Results for crystals that contain oxygen: volume per atom, effective electron mass and density

Below are 21 crystals that contain oxygen with their volume per atom, effective electron mass and density. All values come from r2SCAN calculations run in VASP.

| crystal | structure | volume per atom (Å³) | electron mass (mₑ) | density (g/cm³) |
|---|---|---|---|---|
| MgZn5Cd2O8 | Pm | 12.881 | 0.17 | 5.672 |
| ZnGa4CdO8 | F-43m | 10.981 | 0.24 | 6.315 |
| AlInO3 | R3c | 10.178 | 0.31 | 6.193 |
| ZrGeSn2O8 | Cmm2 | 11.624 | 0.31 | 6.301 |
| GeSnO4 | P-6m2 | 24.550 | 0.33 | 2.878 |
| GePb2O6 | C222 | 22.043 | 0.34 | 4.880 |
| ZnAl4CdO8 | F-43m | 10.003 | 0.35 | 4.905 |
| Ca2ZrSnO6 | Pm | 13.703 | 0.37 | 4.679 |
| SeO3 | R-3c | 9.546 | 0.45 | 5.521 |
| HfSi2GeO8 | C2/m | 9.287 | 0.45 | 6.486 |
| Tl2CO3 | C2/m | 17.305 | 0.50 | 7.497 |
| BaSr2Zr3O9 | P4/mmm | 14.492 | 0.52 | 5.578 |
| La2MgSiO6 | P4/mmm | 11.040 | 0.57 | 6.410 |
| LaSc3Al4O12 | Im-3m | 9.768 | 0.71 | 4.876 |
| TeH2O3 | P1 | 11.107 | 0.86 | 4.426 |
| LaLuSc2O6 | P-3m1 | 14.139 | 0.94 | 5.869 |
| HfTiO4 | Pmmn | 10.393 | 1.04 | 7.732 |
| SrTiGa2O6 | R32 | 11.026 | 1.15 | 5.586 |
| Cu7AuO4 | P2/m | 13.432 | 1.20 | 7.271 |
| TiSiGe2O8 | Cmmm | 9.223 | 1.44 | 5.239 |
| VZnAsO6 | Cm | 11.912 | 2.49 | 4.449 |

- The effective electron mass is largest for VZnAsO6 and smallest for MgZn5Cd2O8, with values of 2.49 mₑ and 0.17 mₑ.
- We see no clear link between the volume per atom and the effective electron mass among these crystals.
- The volume per atom hardly separates HfSi2GeO8 (9.287 Å³) from TiSiGe2O8 (9.223 Å³). The effective electron mass does, at 0.45 mₑ against 1.44 mₑ.
- The 3 crystals that contain titanium have a mean effective electron mass of 1.21 mₑ, the others one of 0.62 mₑ.

Whether all of these crystals can actually be made is not settled by calculations like these. Some exist only on paper.